The table below gives the elastic constant C33, elastic constant C11, elastic constant C12 and Young's modulus of 12 crystals that contain cadmium. All values come from SevenNet-l3i5+D3(BJ) calculations carried out in SevenNet 0.13.0.

```
crystal      structure  C33 (GPa)  C11 (GPa)  C12 (GPa)  Young's modulus (GPa)
Cd3HgTe2Se2       P3m1         69         54       38.8                   27.9
Zn4Cd3Se3S4        R3m        111         87       49.3                   43.5
MgCdSe2          I-42d         61         59       42.5                   39.9
HgCdSe2         P6_3mc         72         64       43.9                   30.8
BeCd3Te2Se2       P3m1         88         62       39.8                   35.5
Zn4CdS5            R3m        129        111       53.9                   66.1
MgZn3CdO5          R3m        225        179       99.2                   86.7
ScInCdO4           R3m        222        198      127.0                   97.8
MgCdGe2O6           R3        238        310      139.8                  182.9
MgCdTe2          I-42d         47         47       35.0                   30.0
MgCdS2           I-42d         70         68       51.9                   41.0
Cd2GeSnO6           R3        184        310      148.7                  187.7
```

Among these crystals, Cd2GeSnO6 has the highest Young's modulus, 187.7 GPa, and Cd3HgTe2Se2 the lowest, 27.9 GPa. On the whole, the Young's modulus grows with the elastic constant C12, although the trend admits exceptions. One exception concerns Cd3HgTe2Se2 and MgCdTe2: Cd3HgTe2Se2 has the higher elastic constant C12, 38.8 GPa compared with 35.0 GPa, but its Young's modulus, 27.9 GPa, is lower than the 30.0 GPa of MgCdTe2. If we separate the 4 crystals that contain oxygen from the rest, their mean Young's modulus is 138.8 GPa, against 39.3 GPa for the remainder.